Listed below are the maximum atomic spin moment and maximum gap near the Fermi level of 7 point defects in crystals that contain silicon. All values were calculated with optB86b-vdW in VASP 6.6.1. The structures had been relaxed with PBEsol before these calculations.

| crystal | crystal structure | defect | max. spin moment of an atom (μB) | max. gap near the Fermi level (eV) |
|---|---|---|---|---|
| SiGe5N8 | I-4 | Ge vacancy (site 1 of 2), cell of 27 atoms | 0.484 | 1.353 |
| Si3Ge3N8 | P-6 | C-doped, cell of 28 atoms | 0.370 | 1.636 |
| Si3GeO8 | Immm | Bi-doped, cell of 48 atoms | 0.224 | 1.946 |
| Si5GeN8 | R-3m | Si vacancy (4-fold site), cell of 27 atoms | 0.001 | 2.191 |
| Si3N4 | P6_3/m | N interstitial, cell of 29 atoms | 0.466 | 3.064 |
| Mg4SiGeO8 | I-4 | Mg vacancy, cell of 27 atoms | 0.299 | 3.831 |
| SiO2 | P3_121 | N-doped, cell of 27 atoms | 0.538 | 4.061 |

The maximum gap near the Fermi level ranges from 1.353 eV for the Ge vacancy in SiGe5N8 to 4.061 eV for N-doped SiO2. No clear relation between maximum gap near the Fermi level and maximum atomic spin moment appears in these data. The mean maximum gap near the Fermi level is 3.279 eV for the 3 crystals that contain oxygen and 2.061 eV for the others.